The table lists surface energy, band gap, mean nearest-neighbour distance and ionisation energy for 20 films that contain sodium, all calculated with r2SCAN in the unnamed code.

```
crystal           crystal structure    film  surface energy (J/m²)  band gap (eV)  mean nearest-neighbour distance (Å)  ionisation energy (eV)
K2NaAlF6(110)                 Fm-3m   5.7 Å                   0.58           6.33                                 2.00                     7.7
K2Na3Cl5(100)                I4/mmm   4.2 Å                   0.26           5.34                                 2.75                     6.5
NaLiCl2(11-20)                 R-3m   5.6 Å                   0.38           5.13                                 2.54                     6.5
NaTaO3(11-20)                   R3c   5.5 Å                   1.05           4.40                                 1.97                     6.1
Na2Be2O3(001)                P2_1/c   4.9 Å                   0.89           3.57                                 1.76                     4.9
NaAlO2(11-20)                  R-3m   7.2 Å                   1.68           3.53                                 1.95                     5.1
NaNbO3(11-20)                   R3c   8.2 Å                   1.11           3.33                                 1.94                     7.5
NaIO4(001)                   I4_1/a   8.5 Å                   0.25           2.94                                 1.89                     8.7
KNa2SbS4(001)                 I-42m   7.8 Å                   0.22           2.88                                 2.58                     6.5
Na4MgTe2Cl2(100)             I4/mmm   5.9 Å                   0.12           2.71                                 2.75                     4.9
NaBiS2(11-20)                  R-3m   4.0 Å                   0.30           2.65                                 2.57                     5.1
NaLuSeS(100)                 I4_1md  11.2 Å                   0.40           2.64                                 2.69                     5.3
KNaSe(110)             half-Heusler  10.3 Å                   0.23           2.36                                 2.99                     3.9
NaBiO3(11-20)                   R-3  11.2 Å                   1.03           1.33                                 2.12                     7.2
Na3BiO4(100)                  I-42m  13.1 Å                   0.79           1.17                                 2.09                     6.1
Na2In3AgS6(010)                C2/m   5.7 Å                   0.65           1.04                                 2.56                     4.4
NaCdSb(010)                    Pnma   4.7 Å                   0.45           0.90                                 2.89                     3.9
NaCrS2(11-20)                  R-3m   7.1 Å                   0.92           0.58                                 2.44                     4.6
NaCoO2(11-20)                  R-3m  10.1 Å                   2.06           0.53                                 1.98                     3.6
NaCrSe2(11-20)                 R-3m   7.4 Å                   0.75           0.42                                 2.57                     4.6
```

A tendency showed between mean nearest-neighbour distance and surface energy: as one rose, the other mostly fell. The comparison of NaCrS2(11-20) with NaIO4(001) ran the other way. With 2.44 Å against 1.89 Å, NaCrS2(11-20) had the larger mean nearest-neighbour distance, yet its surface energy of 0.92 J/m² was higher than the 0.25 J/m² of NaIO4(001). Although NaTaO3(11-20) and NaCoO2(11-20) were close in mean nearest-neighbour distance (1.97 Å, 1.98 Å), their surface energy was not: 1.05 J/m² for NaTaO3(11-20), 2.06 J/m² for NaCoO2(11-20). In mean nearest-neighbour distance, the table spanned 1.76 Å (Na2Be2O3(001)) to 2.99 Å (KNaSe(110)).